# Results for titanium-doped crystals that contain oxygen: change in volume per atom and distance to the site's neighbours

This table gives calculated values of the change in volume per atom and distance to the site's neighbours for 13 titanium-doped crystals that contain oxygen. The calculations used rigid-ion Morse and were carried out in LAMMPS.

| crystal | crystal structure | defect | change in volume (%) | mean distance to neighbours (Å) |
|---|---|---|---|---|
| Ba2ZrSnO6 | Fm-3m | Ti-doped, cell of 40 atoms | -1.1 | 2.007 |
| BaSnO3 | cubic perovskite | Ti-doped, cell of 40 atoms | -1.1 | 2.003 |
| ZrSn3O8 | Immm | Ti-doped, cell of 24 atoms | -1.6 | 1.998 |
| ZrO2 | I4_1/amd | Ti-doped, cell of 30 atoms | -2.0 | 1.995 |
| SnO2 | Cmmm | Ti-doped, −2.4% biaxial strain in the (110) plane, cell of 24 atoms | -0.9 | 1.990 |
| GeSn3O8 | P2 | Ti-doped, cell of 24 atoms | -1.7 | 1.970 |
| Mg2ZrO4 | Imma | Ti-doped, cell of 28 atoms | -2.1 | 1.967 |
| Mg2SiSnO6 | R3 | Ti-doped, cell of 40 atoms | -0.9 | 1.953 |
| GeO2 | P4_2/mnm | Ti-doped, cell of 24 atoms | 1.4 | 1.942 |
| SiGeO4 | Cmmm | Ti-doped, cell of 24 atoms | 1.4 | 1.929 |
| ZrGeO4 | I4_1/a | Ti-doped, cell of 24 atoms | 1.0 | 1.801 |
| ZrSiO4 | I-4m2 | Ti-doped, −3.6% biaxial strain in the (001) plane, cell of 30 atoms | -0.9 | 1.750 |
| Ba3SiO5 | I4/mcm | Ti-doped, cell of 36 atoms | 1.6 | 1.743 |

The values of the distance to the site's neighbours span the interval between 1.743 Å, found for Ti-doped Ba3SiO5, and 2.007 Å, found for Ti-doped Ba2ZrSnO6. The table shows a tendency for the change in volume per atom to decrease as the distance to the site's neighbours increases, such that crystals with a larger distance to the site's neighbours mostly have a smaller change in volume per atom. A counterexample is provided by Ti-doped Ba2ZrSnO6 and Ti-doped Mg2ZrO4. With a distance to the site's neighbours of 2.007 Å, Ti-doped Ba2ZrSnO6 exceeds the 1.967 Å of Ti-doped Mg2ZrO4 in this respect, yet its change in volume per atom is larger: -1.1 %, as opposed to -2.1 % for Ti-doped Mg2ZrO4.